Here we look at 6 crystals of space group R3m. Their longitudinal speed of sound and elastic constant C12, as listed below, are results of calculations with PET-OMat-S, performed in UPET.

\begin{tabular}{lrr}
\hline
crystal & longitudinal speed of sound (km/s) & C12 (GPa) \\
\hline
Zr2Hf3CN4 & 6.3 & 139.35 \\
WMoGe & 4.5 & 91.33 \\
VGa3O7 & 6.6 & 86.34 \\
ScAlP2 & 6.2 & 45.48 \\
Cd4HgSe4S & 3.4 & 34.65 \\
ZnCd3Te3Se & 3.3 & 27.58 \\
\hline
\end{tabular}

There is a general tendency for the elastic constant C12 to be higher where the longitudinal speed of sound is higher. The tendency does not hold for every pair. Compare VGa3O7 and Zr2Hf3CN4: VGa3O7 has the higher longitudinal speed of sound (6.6 km/s against 6.3 km/s), while its elastic constant C12 is lower (86.34 GPa against 139.35 GPa). Of the crystals in the table, Zr2Hf3CN4 has the highest elastic constant C12, 139.35 GPa, and ZnCd3Te3Se has the lowest, 27.58 GPa.